**Table of crystals of space group P3m1 with their volume per atom, longitudinal speed of sound, elastic constant C13 and Debye temperature**

Here we compare 10 crystals of space group P3m1 by their volume per atom, longitudinal speed of sound, elastic constant C13 and Debye temperature. All values come from calculations with Stillinger-Weber in LAMMPS 22 Jul 2025.

\begin{tabular}{lrrrr}
\hline
crystal & volume per atom (Å³) & longitudinal speed of sound (km/s) & C13 (GPa) & elastic Debye temperature (K) \\
\hline
Zn3HgSe4 & 24.0 & 3.9 & 40.1 & 233.76 \\
ZnHgSe2 & 25.3 & 3.6 & 38.7 & 204.43 \\
Cd3SeS2 & 25.8 & 4.6 & 30.1 & 301.89 \\
Zn2CdTe2Se & 28.0 & 3.9 & 38.5 & 222.91 \\
Cd4TeSe2S & 28.4 & 4.0 & 30.0 & 243.97 \\
Cd3HgTeSe3 & 29.1 & 3.6 & 31.1 & 209.93 \\
Cd3HgTe2SeS & 29.9 & 3.5 & 30.9 & 204.59 \\
Hg3TeSe2 & 29.9 & 2.9 & 34.4 & 152.77 \\
Cd2HgTe2Se & 31.7 & 3.3 & 29.8 & 184.58 \\
ZnCd2Te3 & 31.9 & 3.6 & 29.6 & 195.01 \\
\hline
\end{tabular}

The smallest volume per atom belongs to Zn3HgSe4 (24.0 Å³), the largest volume per atom to ZnCd2Te3 (31.9 Å³). As a rule, the volume per atom is smaller where the elastic constant C13 is higher. Compare Hg3TeSe2 with Cd3SeS2: the elastic constant C13 is 34.4 GPa for Hg3TeSe2 and 30.1 GPa for Cd3SeS2, while the volume per atom is 29.9 Å³ and 25.8 Å³. So the crystal with the higher elastic constant C13 here has the larger volume per atom. The mean volume per atom is 29.8 Å³ among the 7 crystals that contain tellurium, compared with 25.0 Å³ among the others. Compare Cd3SeS2 and Cd2HgTe2Se: the elastic constant C13 is 30.1 GPa and 29.8 GPa, nearly equal, while the volume per atom is 25.8 Å³ and 31.7 Å³.